Minimum direct gap, lattice parameter a and lattice parameter b of crystals of space group Immm that contain nitrogen

The table below lists the minimum direct gap, lattice parameter a and lattice parameter b of 10 crystals of space group Immm that contain nitrogen, calculated with PBEsol in Quantum ESPRESSO.

<table>
<tr><th>crystal</th><th>minimum direct gap (eV)</th><th>a (Å)</th><th>b (Å)</th></tr>
<tr><td>AlGa2N3</td><td>1.38</td><td>2.95</td><td>4.167</td></tr>
<tr><td>ScAl2N3</td><td>2.18</td><td>2.95</td><td>4.287</td></tr>
<tr><td>Al2InN3</td><td>2.47</td><td>3.00</td><td>4.322</td></tr>
<tr><td>YAl2N3</td><td>1.98</td><td>3.03</td><td>4.572</td></tr>
<tr><td>ScGa2N3</td><td>1.77</td><td>3.04</td><td>4.408</td></tr>
<tr><td>Sc3Ga2N5</td><td>1.04</td><td>3.09</td><td>4.442</td></tr>
<tr><td>YGa2N3</td><td>0.99</td><td>3.12</td><td>4.659</td></tr>
<tr><td>Sc4InN5</td><td>0.74</td><td>3.19</td><td>4.504</td></tr>
<tr><td>ScIn2N3</td><td>1.37</td><td>3.25</td><td>4.632</td></tr>
<tr><td>Y2Sc2InN5</td><td>0.60</td><td>3.30</td><td>4.671</td></tr>
</table>

In the series ScAl2N3 2.95 Å, ScGa2N3 3.04 Å, ScIn2N3 3.25 Å, only one element changes, moving down a group of the periodic table, and the lattice parameter a rises at every step. The table suggests that the lattice parameter a generally follows the lattice parameter b: crystals whose lattice parameter b is larger mostly have a lattice parameter a that is larger too. The tendency does not hold for YAl2N3 and Sc3Ga2N5. With a larger lattice parameter b (4.572 Å against 4.442 Å), YAl2N3 still has a smaller lattice parameter a (3.03 Å against 3.09 Å). Splitting the table into the 4 crystals that contain aluminium and those that do not, we find mean values of the lattice parameter a of 2.98 Å and 3.17 Å respectively.